All values of mean nearest-neighbour distance and surface energy in the table refer to 12 films with (11-20) faces and were computed with UPET at the PET-MAD-S 1.6 level.

| crystal | crystal structure | film | mean nearest-neighbour distance (Å) | surface energy (J/m²) |
|---|---|---|---|---|
| Al2CS(11-20) | R3m | 3.4 Å | 2.002 | 0.757 |
| NaNbSeS(11-20) | P-6m2 | 5.1 Å | 2.554 | 1.036 |
| Li2SnN2(11-20) | P-3m1 | 4.9 Å | 2.059 | 1.626 |
| CaLiGaAs2(11-20) | P3m1 | 6.2 Å | 2.538 | 0.713 |
| CaZn2As2(11-20) | P-3m1 | 8.4 Å | 2.556 | 0.749 |
| LiNbO3(11-20) | R3c | 10.4 Å | 1.872 | 1.181 |
| V2SiS2N2(11-20) | P-6m2 | 6.0 Å | 1.951 | 1.540 |
| Lu(11-20) | hcp | 5.2 Å | 3.261 | 1.219 |
| AlGaPN(11-20) | R3m | 7.1 Å | 1.973 | 0.596 |
| Ti3WC4(11-20) | R-3m | 6.1 Å | 2.020 | 3.456 |
| Zr2SnC(11-20) | P6_3/mmc | 5.1 Å | 2.403 | 2.040 |
| WP(11-20) | WC type | 11.2 Å | 2.415 | 2.399 |

No systematic connection between the surface energy and the mean nearest-neighbour distance is apparent in these data. The surface energy is highest for Ti3WC4(11-20) (3.456 J/m²) and lowest for AlGaPN(11-20) (0.596 J/m²).